## Crystals that contain arsenic: formation energy, Young's modulus, Poisson's ratio and Debye temperature

Listed here are 7 crystals that contain arsenic together with their formation energy, Young's modulus, Poisson's ratio and Debye temperature. The calculations used PET-OMat-S+D3(BJ) as implemented in UPET.

\begin{tabular}{lrrrrr}
\hline
crystal & structure & formation energy (eV/atom) & Young's modulus (GPa) & Poisson's ratio & elastic Debye temperature (K) \\
\hline
Ga5AsP4 & I-4 & -0.3802 & 119.65 & 0.24 & 397.98 \\
AlGaIn3AsP4 & Cm & -0.2807 & 90.27 & 0.28 & 323.68 \\
GaInAs2 & P3m1 & -0.1948 & 76.01 & 0.29 & 262.88 \\
AlIn4As5 & I-4m2 & -0.2049 & 70.71 & 0.29 & 252.19 \\
In8As7P & R3 & -0.0930 & 65.90 & 0.30 & 232.27 \\
AlGaIn2Sb3As & Amm2 & -0.0817 & 61.74 & 0.29 & 227.11 \\
GaInBiAs & R3m & -0.0425 & 58.06 & 0.29 & 199.46 \\
\hline
\end{tabular}

The Young's modulus is highest for Ga5AsP4 and lowest for GaInBiAs, at 119.65 GPa and 58.06 GPa respectively. Ranking the crystals by Debye temperature gives precisely their ranking by Young's modulus. The mean Young's modulus is 91.94 GPa among the 3 crystals that contain phosphorus and 66.63 GPa among the others. Some of these crystals exist only on paper, and calculations like these cannot show which ones can be made.